# The minimum direct gap, maximum zone-centre phonon frequency without LO shift and effective electron mass of crystals of space group C2/m that contain nitrogen

Here we summarize PBEsol calculations in VASP of the minimum direct gap, maximum zone-centre phonon frequency without LO shift and effective electron mass for 10 crystals of space group C2/m that contain nitrogen.

| crystal | minimum direct gap (eV) | max. phonon at Γ, no LO shift (cm⁻¹) | electron mass (mₑ) |
|---|---|---|---|
| TaAlN2O | 1.4 | 879.3 | 0.47 |
| Sc2AlIn2N5 | 1.6 | 625.7 | 0.51 |
| Ca2HgC3N6 | 1.9 | 2044.7 | 1.32 |
| LaSc4InN6 | 1.4 | 603.0 | 0.43 |
| ScAlInN3 | 2.0 | 661.1 | 0.25 |
| HfMoN2O2 | 1.0 | 939.2 | 0.70 |
| Y2ScGaN4 | 1.3 | 596.7 | 0.27 |
| YSc2InN4 | 1.2 | 593.9 | 0.42 |
| CaMgC2N4 | 4.2 | 2107.0 | 0.66 |
| YScInN3 | 1.5 | 559.0 | 0.39 |

Of all the crystals listed, CaMgC2N4 has the highest maximum zone-centre phonon frequency without LO shift (2107.0 cm⁻¹) and YScInN3 the lowest (559.0 cm⁻¹). On the whole, a higher maximum zone-centre phonon frequency without LO shift goes with a larger effective electron mass, but not in every case. One exception is ScAlInN3, with a maximum zone-centre phonon frequency without LO shift of 661.1 cm⁻¹ and an effective electron mass of 0.25 mₑ, compared with YSc2InN4, with a maximum zone-centre phonon frequency without LO shift of 593.9 cm⁻¹ and an effective electron mass of 0.42 mₑ. Its maximum zone-centre phonon frequency without LO shift is higher, but its effective electron mass is smaller. Taking only the 6 crystals that contain scandium, the mean maximum zone-centre phonon frequency without LO shift is 606.6 cm⁻¹. The remaining crystals average 1492.5 cm⁻¹.